**Calculated minimum direct gap, ionisation energy and electron affinity of films that contain oxygen**

We look at the minimum direct gap, ionisation energy and electron affinity of 12 films that contain oxygen. The numbers are calculated, not measured. The method is HSE06, and the program is VASP 6.6.1. Structure relaxation was done separately, with PBEsol.

\begin{tabular}{lrrrrr}
\hline
crystal & crystal structure & film & minimum direct gap (eV) & ionisation energy (eV) & electron affinity (eV) \\
\hline
Al2O3(0001) & – & 9 Å, Al at the surface & 6.493 & 7.91 & 1.44 \\
La2O3(001) & P-3m1 & 12.1 Å & 5.565 & 6.43 & 1.09 \\
ZrHfO4(010) & Pc & 15.7 Å & 5.308 & 8.33 & 3.03 \\
Sc2O3(11-20) & R3m & 10.2 Å & 4.865 & 6.17 & 1.30 \\
GeO2(100) & rutile & 4.4 Å & 4.452 & 9.89 & 5.64 \\
KLaTiO4(100) & P4/nmm & 7.6 Å & 4.427 & 5.53 & 1.15 \\
CaTiO3(001) & Pnma & 10.7 Å & 4.312 & 7.17 & 2.86 \\
CeO2(111) & fluorite & 6.2 Å & 3.617 & 7.09 & 3.56 \\
V2O5(010) & – & 12 Å, O at the surface & 3.069 & 7.66 & 5.06 \\
SrO(110) & rock salt & 3.6 Å & 2.802 & 4.04 & 1.23 \\
In2O3(0001) & R-3c & 4.8 Å & 2.644 & 6.54 & 3.90 \\
GeSnO4(001) & P2\_1/c & 10.2 Å & 2.582 & 8.57 & 5.99 \\
\hline
\end{tabular}

A larger electron affinity usually means a higher ionisation energy in this table. The link is a tendency, not an exact one. In2O3(0001) and Al2O3(0001) do not fit the tendency. In2O3(0001) has a larger electron affinity (3.90 eV, against 1.44 eV for Al2O3(0001)). Its ionisation energy is lower all the same (6.54 eV, against 7.91 eV). We see the same break with V2O5(010) and ZrHfO4(010). For V2O5(010), the electron affinity is 5.06 eV. For ZrHfO4(010), it is 3.03 eV. So V2O5(010) has the larger electron affinity of the two. Still, its ionisation energy is lower: 7.66 eV for V2O5(010) and 8.33 eV for ZrHfO4(010). Of all crystals in the table, GeO2(100) has the highest ionisation energy, at 9.89 eV. The lowest ionisation energy belongs to SrO(110), at 4.04 eV.